This table contains 16 films with (11-20) faces. Their minimum direct gap and electron affinity were computed with PBEsol in VASP.

```
crystal              crystal structure                    film  minimum direct gap (eV)  electron affinity (eV)
YCuSO(11-20)                       R3m                   7.6 Å                    1.815                    2.45
In2PN(11-20)                      P3m1                   9.5 Å                    0.407                    4.74
Mg3TeSeS(11-20)                   P3m1                   6.4 Å                    2.373                    3.30
KHgSb(11-20)                  P6_3/mmc                   7.2 Å                    0.257                    3.62
Al2GaInP4(11-20)                  P3m1                   5.9 Å                    1.150                    4.55
GaAlN2(11-20)                     P3m1                   6.3 Å                    2.247                    3.66
AlGa2As2P(11-20)                  P3m1                   7.9 Å                    1.403                    4.20
Ga5In3As2N10(11-20)                  –  8 Å, As at the surface                    1.193                    3.91
Y3Al3Se2O7(11-20)                    –  8 Å, Se at the surface                    2.597                    4.39
YAlN2(11-20)                      P3m1                   3.4 Å                    1.740                    2.07
MgZn3CdS5(11-20)                   R3m                   7.8 Å                    2.410                    3.74
GeSnTe2(11-20)                     R3m                   4.3 Å                    0.567                    3.95
MgZn2Te3(11-20)                   P3m1                   4.4 Å                    2.534                    3.04
MgCdSeS(11-20)                       –  8 Å, Se at the surface                    2.050                    3.95
MgPbSeS(11-20)                     R3m                   6.0 Å                    0.885                    3.66
TiSiC2(11-20)                     P3m1                   9.7 Å                    0.965                    3.36
```

No clear relation between the electron affinity and the minimum direct gap is apparent in this table. With 4.74 eV, the electron affinity of In2PN(11-20) is the largest in the table. That of YAlN2(11-20), 2.07 eV, is the smallest.